The table lists density of states near the Fermi level, maximum atomic spin moment and degree of spin polarisation near the Fermi level for 8 crystals of three elements, calculated with vdW-DF in SIESTA. Geometries come from an earlier relaxation with PBE.

| crystal | structure | DOS within 0.2 eV of the Fermi level (states/eV per atom) | max. spin moment of an atom (μB) | degree of spin polarisation (%) |
|---|---|---|---|---|
| FePtSb | P-62m | 1.10 | 2.7 | 62.3 |
| VMoSe4 | Cmmm | 0.90 | 0.8 | 10.0 |
| FeCoPt | I4mm | 0.87 | 2.8 | 58.7 |
| Mn3CoNi4 | Cmmm | 0.85 | 3.4 | 36.5 |
| AlFe2W | Heusler | 0.80 | 0.5 | 90.0 |
| TiCuBi | P6_3/mmc | 0.80 | 0.9 | 22.4 |
| TaFeSe4 | Cmmm | 0.77 | 1.6 | 26.2 |
| FeCuP | P-62m | 0.52 | 2.0 | 0.5 |

Of all entries, Mn3CoNi4 has the largest maximum atomic spin moment at 3.4 μB, while AlFe2W has the smallest at 0.5 μB. The density of states near the Fermi level and the maximum atomic spin moment show no clear relation in this table.